### A table of crystals of space group Amm2 that contain fluorine and their lattice parameter b and maximum zone-centre phonon frequency without LO shift

Below you will find 6 crystals of space group Amm2 that contain fluorine, each with its lattice parameter b and maximum zone-centre phonon frequency without LO shift. These numbers were calculated, not measured: the method is SevenNet-0, and the program is SevenNet.

```
crystal    b (Å)  max. phonon at Γ, no LO shift (cm⁻¹)
NbS2F      9.486                                   571
Sr3MgHF7   7.792                                  1098
NbSe2F    10.000                                   546
BaSr3HF7   8.423                                   817
Sr3ZnHF7   8.177                                   904
Sr3CaHF7   8.150                                   841
```

As a general tendency, the lattice parameter b is smaller where the maximum zone-centre phonon frequency without LO shift is higher. Sr3ZnHF7 and Sr3CaHF7 go against this. With 904 cm⁻¹, Sr3ZnHF7 has the higher maximum zone-centre phonon frequency without LO shift (for Sr3CaHF7 it is 841 cm⁻¹), but the lattice parameter b of Sr3ZnHF7, 8.177 Å, is larger than that of Sr3CaHF7, 8.150 Å. The lattice parameter b runs from 7.792 Å for Sr3MgHF7 up to 10.000 Å for NbSe2F.